## Table of formation energy, density and mean nearest-neighbour distance for crystals of space group R3m

This table collects calculated formation energy, density and mean nearest-neighbour distance for 11 crystals of space group R3m, obtained with PBE in CP2K 2026.2. Values of mean atomic mass follow from each formula and are not outputs of the calculations. It is not clear from calculations of this kind whether all of these crystals can be made. Some are known only on paper.

```json
[
  {"crystal": "Si3C2", "formation energy (eV/atom)": 0.48, "mean atomic mass (u)": 22, "density (g/cm³)": 3.1, "mean nearest-neighbour distance (Å)": 1.962},
  {"crystal": "ScAl2InN4", "formation energy (eV/atom)": -0.89, "mean atomic mass (u)": 34, "density (g/cm³)": 5.4, "mean nearest-neighbour distance (Å)": 2.151},
  {"crystal": "HfTi2V2N5", "formation energy (eV/atom)": -1.48, "mean atomic mass (u)": 45, "density (g/cm³)": 7.6, "mean nearest-neighbour distance (Å)": 2.123},
  {"crystal": "Al4Sb2PN", "formation energy (eV/atom)": -0.18, "mean atomic mass (u)": 50, "density (g/cm³)": 3.7, "mean nearest-neighbour distance (Å)": 2.327},
  {"crystal": "AlIn3N4", "formation energy (eV/atom)": -0.20, "mean atomic mass (u)": 53, "density (g/cm³)": 6.0, "mean nearest-neighbour distance (Å)": 2.078},
  {"crystal": "Ge3C", "formation energy (eV/atom)": 0.56, "mean atomic mass (u)": 57, "density (g/cm³)": 5.3, "mean nearest-neighbour distance (Å)": 2.154},
  {"crystal": "Al4Sb3As3P4", "formation energy (eV/atom)": -0.19, "mean atomic mass (u)": 59, "density (g/cm³)": 3.9, "mean nearest-neighbour distance (Å)": 2.487},
  {"crystal": "Al3In2As4N", "formation energy (eV/atom)": -0.24, "mean atomic mass (u)": 62, "density (g/cm³)": 4.5, "mean nearest-neighbour distance (Å)": 2.375},
  {"crystal": "ZrTiPb2O6", "formation energy (eV/atom)": -2.39, "mean atomic mass (u)": 65, "density (g/cm³)": 7.7, "mean nearest-neighbour distance (Å)": 2.078},
  {"crystal": "In2SbAs", "formation energy (eV/atom)": -0.15, "mean atomic mass (u)": 107, "density (g/cm³)": 5.3, "mean nearest-neighbour distance (Å)": 2.735},
  {"crystal": "CdSnTe3", "formation energy (eV/atom)": -0.18, "mean atomic mass (u)": 123, "density (g/cm³)": 6.5, "mean nearest-neighbour distance (Å)": 3.016}
]
```

The largest mean nearest-neighbour distance in the table belongs to CdSnTe3 (3.016 Å), the smallest to Si3C2 (1.962 Å). Crystals with a larger mean nearest-neighbour distance mostly have a higher mean atomic mass as well, though not without exception. Compare Al4Sb2PN and ZrTiPb2O6: the mean nearest-neighbour distance is 2.327 Å for Al4Sb2PN and 2.078 Å for ZrTiPb2O6, yet the mean atomic mass of Al4Sb2PN, 50 u, is lower than that of ZrTiPb2O6, 65 u.